Table: c-axis thermal expansion coefficient at 300 K and lattice thermal conductivity at 300 K of crystals that contain oxygen

Calculations with PET-OMAD-S in UPET 0.3.1 gave the c-axis thermal expansion coefficient at 300 K and lattice thermal conductivity at 300 K listed here. The table holds 13 crystals that contain oxygen. Note on the mass column: it is taken from the formula, not from the calculations.

| crystal | structure | c-axis thermal expansion coefficient at 300 K (×10⁻⁶/K) | mean atomic mass (u) | lattice thermal conductivity at 300 K (W/(m K)) |
|---|---|---|---|---|
| NaTlO2 | R-3m | 32.75 | 65 | 4.65 |
| Na2HgO2 | I4/mmm | 20.81 | 56 | 4.49 |
| Y2O3 | P-3m1 | 19.45 | 45 | 4.82 |
| LiCoO2 | R-3m | 18.95 | 24 | 28.15 |
| BeO | P4_2/mnm | 12.61 | 13 | 181.55 |
| LiAlO2 | R-3m | 12.54 | 16 | 19.81 |
| LaScO3 | P-6m2 | 8.65 | 46 | 10.72 |
| BaTiO3 | R3m | 4.89 | 47 | 6.84 |
| AlAgO2 | P6_3/mmc | 3.56 | 42 | 39.16 |
| BeO | wurtzite | 3.43 | 13 | 346.58 |
| SiO2 | rutile | 1.12 | 20 | 80.67 |
| BPO4 | I-4 | -0.59 | 18 | 46.07 |
| AlCuO2 | P6_3/mmc | -1.34 | 31 | 46.59 |

Compare c-axis thermal expansion coefficient at 300 K and lattice thermal conductivity at 300 K. In most cases, the crystal with the larger c-axis thermal expansion coefficient at 300 K has the lower lattice thermal conductivity at 300 K. Compare BeO (P4_2/mnm) with AlAgO2. BeO (P4_2/mnm) has the larger c-axis thermal expansion coefficient at 300 K: 12.61 ×10⁻⁶/K against 3.56 ×10⁻⁶/K. Its lattice thermal conductivity at 300 K is higher, though: 181.55 W/(m K) against 39.16 W/(m K).

The largest c-axis thermal expansion coefficient at 300 K in the table belongs to NaTlO2. The smallest belongs to AlCuO2. Compare BeO (P4_2/mnm) and LiAlO2. The c-axis thermal expansion coefficient at 300 K is almost equal (12.61 ×10⁻⁶/K, 12.54 ×10⁻⁶/K). The lattice thermal conductivity at 300 K is not (181.55 W/(m K), 19.81 W/(m K)).